**Point defects in crystals that contain aluminium: maximum shift of a host atom and maximum gap near the Fermi level**

We calculated the maximum shift of a host atom and maximum gap near the Fermi level for 9 point defects in crystals that contain aluminium using PBEsol in GPAW, and the results are gathered in the table.

| crystal | crystal structure | defect | max. shift of a host atom (Å) | max. gap near the Fermi level (eV) |
|---|---|---|---|---|
| Ga3AlAs4 | Pmm2 | As-on-Ga antisite (site 1 of 2), cell of 32 atoms | 0.138 | 0.20 |
| AlGa3Sb3As | R3m | Sb-on-As antisite, cell of 32 atoms | 0.126 | 0.21 |
| AlGaInAs3 | Cm | Al vacancy (site 2 of 2), cell of 23 atoms | 0.590 | 0.23 |
| AlGa3In2As6 | Pm | Al-on-In antisite (site 1 of 2), cell of 24 atoms | 0.138 | 0.33 |
| AlAs | wurtzite | As vacancy, cell of 35 atoms | 0.450 | 0.65 |
| AlGa5As6 | Cm | Al-on-Ga antisite (site 3 of 5), cell of 24 atoms | 0.006 | 0.68 |
| GaAlAs2 | Cm | As vacancy (site 4 of 4), cell of 31 atoms | 0.496 | 0.69 |
| AlInP2 | R3m | Li interstitial, cell of 29 atoms | 0.069 | 1.26 |
| Al2Se3 | Cc | He interstitial, cell of 31 atoms | 0.218 | 1.84 |

The maximum gap near the Fermi level spans a range from 0.20 eV for the As-on-Ga antisite in Ga3AlAs4 up to 1.84 eV for the He interstitial in Al2Se3, which mark the smallest and largest values in the set. There is no clear trend linking the maximum gap near the Fermi level to the maximum shift of a host atom in this set. The 6 crystals that contain gallium have a mean maximum gap near the Fermi level of 0.39 eV. The others average 1.25 eV.